## Computed net spin moment per atom, density, formation energy and mean nearest-neighbour distance for crystals that contain zinc

Below are calculated net spin moment per atom, density, formation energy and mean nearest-neighbour distance for 6 crystals that contain zinc. The values come from PBE calculations run in GPAW 26.7.0.

```json
[
  {"crystal": "ZnCrTlFe", "structure": "P4mm", "net moment per atom (μB)": 1.354, "density (g/cm³)": 9.815, "formation energy (eV/atom)": 0.4647, "mean nearest-neighbour distance (Å)": 2.673},
  {"crystal": "Mn2ZnCd", "structure": "P4/mmm", "net moment per atom (μB)": 1.615, "density (g/cm³)": 7.752, "formation energy (eV/atom)": 0.2001, "mean nearest-neighbour distance (Å)": 2.697},
  {"crystal": "Mn2ZnIn8Cu", "structure": "P422", "net moment per atom (μB)": 0.011, "density (g/cm³)": 7.650, "formation energy (eV/atom)": 0.0560, "mean nearest-neighbour distance (Å)": 2.803},
  {"crystal": "Mn3ZnSe3S", "structure": "Pm", "net moment per atom (μB)": 1.874, "density (g/cm³)": 4.240, "formation energy (eV/atom)": -0.4519, "mean nearest-neighbour distance (Å)": 2.469},
  {"crystal": "ZnNiO2", "structure": "R-3m", "net moment per atom (μB)": 0.500, "density (g/cm³)": 6.657, "formation energy (eV/atom)": -0.9038, "mean nearest-neighbour distance (Å)": 2.128},
  {"crystal": "Ba2ZnReO6", "structure": "Fm-3m", "net moment per atom (μB)": 0.100, "density (g/cm³)": 7.539, "formation energy (eV/atom)": -2.1265, "mean nearest-neighbour distance (Å)": 2.152}
]
```

Mn2ZnIn8Cu has the largest mean nearest-neighbour distance in the table (2.803 Å), and ZnNiO2 has the smallest mean nearest-neighbour distance (2.128 Å). Where the formation energy is higher, the mean nearest-neighbour distance is usually larger too. ZnCrTlFe has a higher formation energy than Mn2ZnIn8Cu, 0.4647 eV/atom against 0.0560 eV/atom, but a smaller mean nearest-neighbour distance, 2.673 Å against 2.803 Å. This runs against the trend.